Below are ionisation energy, surface energy, electron affinity and band gap for 15 films with (11-20) faces. These are calculated values, obtained with r2SCAN in GPAW 26.7.0.

| crystal | crystal structure | film | ionisation energy (eV) | surface energy (J/m²) | electron affinity (eV) | band gap (eV) |
|---|---|---|---|---|---|---|
| MgSiO3(11-20) | R3c | 9.7 Å | 6.75 | 1.344 | 2.30 | 4.4 |
| MgZn2Te3(11-20) | P3m1 | 8.7 Å | 5.68 | 0.316 | 3.14 | 2.5 |
| AlGaSbAs(11-20) | R3m | 4.2 Å | 5.46 | 0.532 | 3.62 | 1.8 |
| In2SbAs(11-20) | P3m1 | 4.4 Å | 5.36 | 0.366 | 3.56 | 1.8 |
| HgZnTe2(11-20) | R3m | 8.9 Å | 5.35 | 0.189 | 3.87 | 1.5 |
| In2AsP(11-20) | R3m | 8.4 Å | 5.29 | 0.623 | 3.91 | 1.4 |
| Cs2O(11-20) | R-3m | 6.2 Å | 2.31 | 0.247 | 1.20 | 1.1 |
| HfSiC2(11-20) | R3m | 9.9 Å | 3.80 | 1.513 | 2.77 | 1.0 |
| Rb2PdC2(11-20) | P-3m1 | 5.3 Å | 1.44 | 0.256 | 0.41 | 1.0 |
| MgCdSe2(11-20) | R-3m | 7.9 Å | 5.31 | 0.624 | 4.30 | 1.0 |
| CaCuP(11-20) | P6_3/mmc | 8.0 Å | 3.68 | 1.184 | 2.69 | 1.0 |
| Cs2PtC2(11-20) | P-3m1 | 8.6 Å | 2.09 | 0.344 | 1.23 | 0.9 |
| CaGaGeH(11-20) | P3m1 | 10.4 Å | 4.26 | 0.874 | 3.60 | 0.7 |
| CuSiAsS(11-20) | R3m | 9.4 Å | 5.26 | 0.636 | 4.81 | 0.4 |
| TaSiC2(11-20) | R3m | 6.4 Å | 4.35 | 1.939 | 4.02 | 0.3 |

The ionisation energy and the band gap tend to increase together in this table. TaSiC2(11-20) and Rb2PdC2(11-20) go against this tendency. TaSiC2(11-20) has the higher ionisation energy of the two (4.35 eV against 1.44 eV). Yet its band gap is smaller: 0.3 eV against 1.0 eV. The ionisation energy ranges from 1.44 eV for Rb2PdC2(11-20) to 6.75 eV for MgSiO3(11-20). Of the crystals listed, 4 contain carbon. Their mean ionisation energy is 2.92 eV, against 4.97 eV for the others.